# Table of distance to the site's neighbours, change in volume per atom and substitution energy for point defects in crystals that contain molybdenum

For 11 point defects in crystals that contain molybdenum I computed distance to the site's neighbours, change in volume per atom and substitution energy at the r2SCAN+D3(BJ)-ATM level in the unnamed plane-wave code. The table gives the values.

\begin{tabular}{lrrrrr}
\hline
crystal & crystal structure & defect & mean distance to neighbours (Å) & change in volume (\%) & substitution energy (eV) \\
\hline
MoSeS & R3m & P-doped, −3\% biaxial strain in the (0001) plane, cell of 36 atoms & 2.3849 & -1.56 & 2.096 \\
KMo3Se3 & P6\_3/m & S-doped, cell of 28 atoms & 2.5437 & -0.62 & -0.345 \\
MoP2 & Cmc2\_1 & Ru-doped, cell of 36 atoms & 2.4840 & -0.33 & 0.784 \\
ZrMoS4 & P-6m2 & P-doped, −1.6\% biaxial strain in the (0001) plane, cell of 24 atoms & 2.5875 & -0.15 & 2.777 \\
CaMoO4 & I4\_1/a & Ta-doped, cell of 48 atoms & 1.8639 & -0.03 & -0.037 \\
Ga2Mo2C & P6\_3/mmc & Al-doped, cell of 40 atoms & 2.8768 & -0.01 & 0.034 \\
WMo2Si6 & C222 & P-doped, cell of 36 atoms & 2.6061 & 0.07 & 1.233 \\
SrMoO4 & I4\_1/a & Ta-doped, cell of 24 atoms & 1.8608 & 0.19 & 0.179 \\
WMoN2 & P3m1 & C-doped, cell of 32 atoms & 2.1597 & 0.20 & 0.185 \\
AuIrMo6 & Pm-3 & In-doped, cell of 32 atoms & 2.8225 & 0.36 & -0.125 \\
MoSe2 & P6\_3/mmc & Y-doped, cell of 24 atoms & 2.7138 & 4.34 & 0.337 \\
\hline
\end{tabular}

The change in volume per atom and the substitution energy do not appear to be related in any clear way here. Here every defect is neutral, and the energies count atoms as exchanged with the pure elements.